# Table of refractive index and band gap for crystals of space group Cmm2

Listed here are 8 crystals of space group Cmm2 with their refractive index and band gap, as calculated with PBEsol in VASP.

```
crystal     long-wavelength refractive index  band gap (eV)
Zr2SiGeO8                               2.20            2.5
Si2GeSnO8                               2.00            2.4
Zr2TiSiO8                               2.35            2.2
TiSiSn2O8                               2.24            1.9
TaCu3Se2S2                              2.63            1.6
NbCu3Se2S2                              2.70            1.4
Nb2MoO8                                 2.50            1.3
VCu3Se2S2                               2.86            0.9
```

A larger band gap mostly goes with a lower refractive index in this table. The tendency does not hold for Zr2SiGeO8 and Si2GeSnO8: with 2.5 eV the band gap of Zr2SiGeO8 is larger than the 2.4 eV of Si2GeSnO8, while the refractive index of Zr2SiGeO8, 2.20, is higher than that of Si2GeSnO8, 2.00. No crystal here exceeds the refractive index of VCu3Se2S2, which is 2.86, and none falls below that of Si2GeSnO8, which is 2.00. Among the crystals that contain silicon, 4 in all, the refractive index averages 2.20. The remaining crystals average 2.67. In the series VCu3Se2S2 2.86, NbCu3Se2S2 2.70, TaCu3Se2S2 2.63 a single element is replaced by the next one down its group each time, and each replacement lowers the refractive index.